Calculated values of density of states near the Fermi level and degree of spin polarisation near the Fermi level are tabulated for 14 crystals that contain cobalt. The method is SCAN and the program VASP. The geometries used here come from relaxations with PBE.

```
crystal                    DOS within 0.2 eV of the Fermi level (states/eV per atom)  degree of spin polarisation (%)
CoNi2Cu3 (Pmmm)                                                                 0.69                               55
Fe7Co (Cmmm)                                                                    0.65                               56
HfCoNiSi2 (I-4m2)                                                               0.36                                8
Al2CoCu (P4/mmm)                                                                0.28                                2
Fe2CoNi2Pt3 (Pmm2)                                                              0.39                               31
Fe4Co3Ni (P4/mmm)                                                               0.78                               66
ZnCo3C (Pm-3m)                                                                  0.72                               56
TiCo4W (F-43m)                                                                  0.79                                9
TiCoGe2 (P4/mmm)                                                                0.43                                4
MnFe2Co (Pmmm)                                                                  0.94                               14
SrCoO3 (cubic perovskite)                                                       0.62                               68
FeCo2S4 (C2/m)                                                                  0.21                               93
MnCoCu3Pd3 (P-4m2)                                                              1.06                               74
CoCu2Ag3 (P4mm)                                                                 0.57                               49
```

No clear link between the degree of spin polarisation near the Fermi level and the density of states near the Fermi level can be seen here. Of all the entries, MnCoCu3Pd3 has the highest density of states near the Fermi level, at 1.06 states/eV per atom. The lowest is that of FeCo2S4, at 0.21 states/eV per atom.